# Table of density of states near the Fermi level and maximum atomic spin moment for films that contain vanadium

Listed below are 9 films that contain vanadium with their density of states near the Fermi level and maximum atomic spin moment. These are calculated values, obtained with PBE in VASP.

```
crystal            crystal structure                    film  DOS within 0.2 eV of the Fermi level (states/eV per atom)  max. spin moment of an atom (μB)
VW2MoSi8(100)                      –   9 Å, V at the surface                                                       0.62                             0.905
VCrNi4(010)                        –  7 Å, Cr at the surface                                                       1.29                             2.696
HfVO4(010)                      Cmmm                  10.0 Å                                                       0.35                             1.309
VNi2Pd2Si2Ge(010)                  –  12 Å, V at the surface                                                       0.60                             2.366
VFeCoSi(110)                   F-43m                   4.0 Å                                                       1.00                             0.376
Ta3V2W5(100)                       –   8 Å, V at the surface                                                       1.16                             1.297
V2SO3(100)                         –   9 Å, S at the surface                                                       0.38                             1.417
VBiN2F2(010)                    Cmmm                  15.1 Å                                                       0.57                             0.977
VWMoSi2Ge(100)                     –   8 Å, V at the surface                                                       0.78                             0.960
```

Of the crystals in the table, VCrNi4(010) has the highest density of states near the Fermi level, at 1.29 states/eV per atom, and HfVO4(010) has the lowest density of states near the Fermi level, at 0.35 states/eV per atom. Across these crystals, the maximum atomic spin moment and the density of states near the Fermi level vary without any clear relation to each other. For HfVO4(010) and Ta3V2W5(100), the maximum atomic spin moment hardly differs (1.309 μB against 1.297 μB), while the density of states near the Fermi level differs clearly (0.35 states/eV per atom against 1.16 states/eV per atom).